Calculations with SevenNet-0+D3(BJ), run in SevenNet, provide the bulk modulus, Young's modulus and formation energy of the 13 crystals that contain arsenic in the table below.

| crystal | bulk modulus (GPa) | Young's modulus (GPa) | formation energy (eV/atom) |
|---|---|---|---|
| AlGa4As5 (R3m) | 66 | 73.04 | -0.337 |
| Ga5As4P (R3m) | 67 | 71.32 | -0.327 |
| Ga3AsP2O12 (C2) | 38 | 61.73 | -1.967 |
| Al3SbAs2 (P3m1) | 63 | 59.90 | -0.295 |
| Al2SbAs (P-4m2) | 62 | 59.23 | -0.251 |
| AlGaSbAs (Cm) | 57 | 53.40 | -0.235 |
| AlGaSbAs (P3m1) | 56 | 52.54 | -0.215 |
| CaInAs (P3m1) | 49 | 48.56 | -0.680 |
| GaIn4Sb3As2 (Cm) | 45 | 36.91 | -0.093 |
| SbAsTeSe2 (R3m) | 47 | 32.03 | -0.142 |
| InCdAsTe (R3m) | 42 | 31.20 | -0.228 |
| Bi3As5O12 (P1) | 21 | 23.44 | -1.261 |
| InAsO4 (P3_121) | 22 | 21.90 | -1.389 |

The lowest Young's modulus belongs to InAsO4 (21.90 GPa), the highest Young's modulus to AlGa4As5 (73.04 GPa). When we move to crystals whose Young's modulus is higher, the bulk modulus mostly becomes higher too. The tendency does not hold for Ga3AsP2O12 and AlGaSbAs (P3m1). Although Ga3AsP2O12 has a higher Young's modulus (61.73 GPa against 52.54 GPa), its bulk modulus is lower than that of AlGaSbAs (P3m1) (38 GPa against 56 GPa). The mean Young's modulus is 34.64 GPa among the 4 crystals that contain indium, compared with 54.07 GPa among the others.